## A table of work function and mean nearest-neighbour distance for films with (311) faces

The table lists the work function and mean nearest-neighbour distance of 7 films with (311) faces, calculated with PBEsol in Quantum ESPRESSO.

```
crystal                         film  work function (eV)  mean nearest-neighbour distance (Å)
Cu2Pd7(311)  10 Å, Cu at the surface                 4.9                                 2.61
Co2Pd7(311)  10 Å, Co at the surface                 4.6                                 2.57
Al7Ag2(311)  11 Å, Ag at the surface                 4.3                                 2.71
Al(311)      11 Å, Al at the surface                 4.3                                 2.81
Ti2Al7(311)  11 Å, Ti at the surface                 3.7                                 2.71
Sr9Pb2(311)   8 Å, Pb at the surface                 2.8                                 3.46
Sr9Ca2(311)   8 Å, Ca at the surface                 2.7                                 3.88
```

The work function broadly decreases as the mean nearest-neighbour distance increases across the table. One departure from this trend concerns Al(311) and Ti2Al7(311). Although the mean nearest-neighbour distance of Al(311) is larger (2.81 Å versus 2.71 Å), its work function is larger (4.3 eV versus 3.7 eV). At the top of the work function scale stands Cu2Pd7(311) with 4.9 eV, at the bottom Sr9Ca2(311) with 2.7 eV.